### Net spin moment per atom and formation energy for crystals of space group R-3

Below you will find 16 crystals of space group R-3. Their net spin moment per atom and formation energy were computed with PBE in SIESTA. Unlike the other columns, the mean atomic mass is taken from the formula and not from the calculations.

```json
[
  {"crystal": "La2AlNiO6", "mean atomic mass (u)": 46, "net moment per atom (μB)": 0.10, "formation energy (eV/atom)": -2.75},
  {"crystal": "La2AlRuO6", "mean atomic mass (u)": 50, "net moment per atom (μB)": 0.10, "formation energy (eV/atom)": -2.71},
  {"crystal": "CaCrB2O6", "mean atomic mass (u)": 21, "net moment per atom (μB)": 0.20, "formation energy (eV/atom)": -2.58},
  {"crystal": "La2GaFeO6", "mean atomic mass (u)": 50, "net moment per atom (μB)": 0.50, "formation energy (eV/atom)": -2.56},
  {"crystal": "Ba2LaIrO6", "mean atomic mass (u)": 70, "net moment per atom (μB)": 0.20, "formation energy (eV/atom)": -2.48},
  {"crystal": "Sr2LaIrO6", "mean atomic mass (u)": 60, "net moment per atom (μB)": 0.19, "formation energy (eV/atom)": -2.45},
  {"crystal": "Ca2LaIrO6", "mean atomic mass (u)": 51, "net moment per atom (μB)": 0.19, "formation energy (eV/atom)": -2.43},
  {"crystal": "LiMnPO4", "mean atomic mass (u)": 22, "net moment per atom (μB)": 0.71, "formation energy (eV/atom)": -2.08},
  {"crystal": "LiFePO4", "mean atomic mass (u)": 23, "net moment per atom (μB)": 0.00, "formation energy (eV/atom)": -1.90},
  {"crystal": "LiCoPO4", "mean atomic mass (u)": 23, "net moment per atom (μB)": 0.00, "formation energy (eV/atom)": -1.81},
  {"crystal": "La2CoNiS6", "mean atomic mass (u)": 59, "net moment per atom (μB)": 0.12, "formation energy (eV/atom)": -1.28},
  {"crystal": "La2CoNiSe6", "mean atomic mass (u)": 87, "net moment per atom (μB)": 0.13, "formation energy (eV/atom)": -1.01},
  {"crystal": "TlCuC2O6", "mean atomic mass (u)": 39, "net moment per atom (μB)": 0.04, "formation energy (eV/atom)": -1.01},
  {"crystal": "CuSnO3", "mean atomic mass (u)": 46, "net moment per atom (μB)": 0.20, "formation energy (eV/atom)": -0.98},
  {"crystal": "FeMo6Se8", "mean atomic mass (u)": 84, "net moment per atom (μB)": 0.25, "formation energy (eV/atom)": -0.39},
  {"crystal": "Ni6Pd", "mean atomic mass (u)": 66, "net moment per atom (μB)": 0.63, "formation energy (eV/atom)": 0.03}
]
```

In this table there is no clear relation between net spin moment per atom and mean atomic mass.